Here I collect 8 crystals of three elements and give their shear modulus, elastic constant C33 and density, each calculated with PET-MAD-S 1.6 using UPET 0.3.1.

\begin{tabular}{lrrrr}
\hline
crystal & structure & shear modulus (GPa) & C33 (GPa) & density (g/cm³) \\
\hline
MgZn4Te5 & I-4m2 & 21.42 & 64 & 5.2 \\
SrCaPt10 & P6/mmm & 75.10 & 356 & 15.6 \\
GaAg2Sn & P-6m2 & 7.43 & 94 & 8.5 \\
ScBN2 & P4/mmm & 136.24 & 365 & 3.7 \\
TaCu3S4 & I-42m & 20.10 & 100 & 5.6 \\
AlRuN2 & R-3m & 62.93 & 510 & 7.2 \\
MgAuAs & P6\_3mc & 15.08 & 108 & 8.5 \\
CuAu2Sn3 & P-3m1 & 23.36 & 148 & 10.5 \\
\hline
\end{tabular}

The shear modulus ranges from 7.43 GPa for GaAg2Sn to 136.24 GPa for ScBN2. A higher shear modulus usually goes with a higher elastic constant C33 here. Compare MgZn4Te5 with MgAuAs. Although MgZn4Te5 has the higher shear modulus, 21.42 GPa against 15.08 GPa, its elastic constant C33 of 64 GPa is lower than that of MgAuAs, 108 GPa.